Calculated values of elastic constant C33, density, longitudinal speed of sound and basal-plane lattice thermal conductivity at 300 K for 13 crystals that contain oxygen follow. Method: PET-OMAD-S. Program: UPET.

<table>
<tr><th>crystal</th><th>structure</th><th>C33 (GPa)</th><th>density (g/cm³)</th><th>longitudinal speed of sound (km/s)</th><th>basal-plane lattice thermal conductivity at 300 K (W/(m K))</th></tr>
<tr><td>BaWO4</td><td>I4_1/a</td><td>81.1</td><td>6.45</td><td>3.80</td><td>2.17</td></tr>
<tr><td>SrWO4</td><td>I4_1/a</td><td>100.8</td><td>6.44</td><td>4.14</td><td>2.42</td></tr>
<tr><td>NaNbO3</td><td>R3c</td><td>188.7</td><td>4.54</td><td>6.31</td><td>2.99</td></tr>
<tr><td>LuPO4</td><td>I4_1/amd</td><td>284.1</td><td>6.38</td><td>5.71</td><td>4.22</td></tr>
<tr><td>CaTa2O6</td><td>P-31m</td><td>104.6</td><td>6.98</td><td>5.05</td><td>5.11</td></tr>
<tr><td>InPO4</td><td>I4_1/amd</td><td>384.4</td><td>5.24</td><td>6.66</td><td>6.09</td></tr>
<tr><td>YPO4</td><td>I4_1/amd</td><td>356.9</td><td>4.28</td><td>7.33</td><td>12.19</td></tr>
<tr><td>Ga2O3</td><td>R-3c</td><td>323.7</td><td>6.40</td><td>7.23</td><td>12.65</td></tr>
<tr><td>MgCdO2</td><td>I-42d</td><td>127.0</td><td>5.05</td><td>5.47</td><td>13.81</td></tr>
<tr><td>GeO2</td><td>I-42d</td><td>45.6</td><td>3.59</td><td>3.85</td><td>15.23</td></tr>
<tr><td>MgSnB2O6</td><td>R-3</td><td>199.8</td><td>4.50</td><td>7.63</td><td>16.07</td></tr>
<tr><td>MgZn2O3</td><td>P3m1</td><td>216.7</td><td>4.75</td><td>6.31</td><td>35.57</td></tr>
<tr><td>BAsO4</td><td>I-4</td><td>106.1</td><td>3.56</td><td>5.63</td><td>46.97</td></tr>
</table>

The highest basal-plane lattice thermal conductivity at 300 K belongs to BAsO4 (46.97 W/(m K)), the lowest basal-plane lattice thermal conductivity at 300 K to BaWO4 (2.17 W/(m K)). As a rule, the basal-plane lattice thermal conductivity at 300 K is lower where the density is higher. Ga2O3 is an exception: its density is higher than that of NaNbO3 (6.40 g/cm³ against 4.54 g/cm³), yet its basal-plane lattice thermal conductivity at 300 K is higher (12.65 W/(m K) against 2.99 W/(m K)).